### Calculated gap between filled and empty levels and maximum atomic spin moment for point defects in crystals that contain bismuth

Below are calculated gap between filled and empty levels and maximum atomic spin moment for 7 point defects in crystals that contain bismuth. Method: LDA, program: CP2K. The crystal structures were relaxed with PBE beforehand.

| crystal | crystal structure | defect | gap between filled and empty levels (eV) | max. spin moment of an atom (μB) |
|---|---|---|---|---|
| BiFeO3 | R3c | Bi vacancy, cell of 29 atoms | 0.00 | 3.836 |
| FeBiSO2 | P4mm | Bi-on-Fe antisite, cell of 30 atoms | 0.00 | 3.808 |
| Bi2SeO2 | I4/mmm | As-doped, cell of 25 atoms | 0.00 | 0.515 |
| ScFeBi2O6 | R3 | Bi vacancy (site 2 of 2), cell of 29 atoms | 0.00 | 4.012 |
| Sc2AlBiO6 | R3 | Bi vacancy, cell of 39 atoms | 0.16 | 0.166 |
| Ti4Bi2O11 | C2/m | Si-doped, cell of 34 atoms | 0.63 | 0.707 |
| RbBiF6 | R-3 | F interstitial, +2% biaxial strain in the (0001) plane, cell of 25 atoms | 1.01 | 0.494 |

Of all the crystals here, the Bi vacancy in Sc2AlBiO6 has the smallest maximum atomic spin moment, 0.166 μB, and the Bi vacancy in ScFeBi2O6 the largest, 4.012 μB. There is a rough inverse trend. A larger maximum atomic spin moment usually comes with a smaller gap between filled and empty levels.

Compare Si-doped Ti4Bi2O11 and As-doped Bi2SeO2: Si-doped Ti4Bi2O11 has a maximum atomic spin moment of 0.707 μB and As-doped Bi2SeO2 one of 0.515 μB, so Si-doped Ti4Bi2O11 has the larger maximum atomic spin moment. Its gap between filled and empty levels is larger, though: 0.63 eV for Si-doped Ti4Bi2O11, 0.00 eV for As-doped Bi2SeO2. For the 3 crystals that contain iron, the maximum atomic spin moment averages 3.885 μB. The others average 0.470 μB.